## Crystals of three elements and their volume per atom and formation energy

The table lists the volume per atom and formation energy of 12 crystals of three elements. All values were calculated with PBEsol in VASP.

```json
[
  {"crystal": "Ce2NiSi3", "structure": "P-6m2", "volume per atom (Å³)": 18.5, "formation energy (eV/atom)": -0.7485},
  {"crystal": "Sr5AlCd4", "structure": "P4/mmm", "volume per atom (Å³)": 31.0, "formation energy (eV/atom)": -0.2737},
  {"crystal": "NbCo4Mo", "structure": "F-43m", "volume per atom (Å³)": 11.9, "formation energy (eV/atom)": -0.0941},
  {"crystal": "ZrTaF6", "structure": "Fm-3m", "volume per atom (Å³)": 17.6, "formation energy (eV/atom)": -2.8573},
  {"crystal": "Ni4PtSi10", "structure": "R-3m", "volume per atom (Å³)": 13.7, "formation energy (eV/atom)": -0.4449},
  {"crystal": "InPt5As", "structure": "P4/mmm", "volume per atom (Å³)": 16.2, "formation energy (eV/atom)": -0.3452},
  {"crystal": "Y2Sc3N5", "structure": "C2/m", "volume per atom (Å³)": 12.5, "formation energy (eV/atom)": -1.9568},
  {"crystal": "AlP3N4", "structure": "P-43m", "volume per atom (Å³)": 11.2, "formation energy (eV/atom)": 0.4674},
  {"crystal": "Ta2AgSb3", "structure": "P-4m2", "volume per atom (Å³)": 20.4, "formation energy (eV/atom)": -0.0045},
  {"crystal": "Zr2PdSb3", "structure": "P-4m2", "volume per atom (Å³)": 21.8, "formation energy (eV/atom)": -0.6503},
  {"crystal": "Si5Ge4C", "structure": "R3m", "volume per atom (Å³)": 19.0, "formation energy (eV/atom)": 0.2285},
  {"crystal": "LiSnSb", "structure": "Cmc2_1", "volume per atom (Å³)": 24.4, "formation energy (eV/atom)": -0.2451}
]
```

The volume per atom is largest for Sr5AlCd4, 31.0 Å³, and smallest for AlP3N4, 11.2 Å³. No consistent relation between the formation energy and the volume per atom appears in this set. For the 3 crystals that contain antimony, the volume per atom averages 22.2 Å³. The remaining crystals average 16.8 Å³.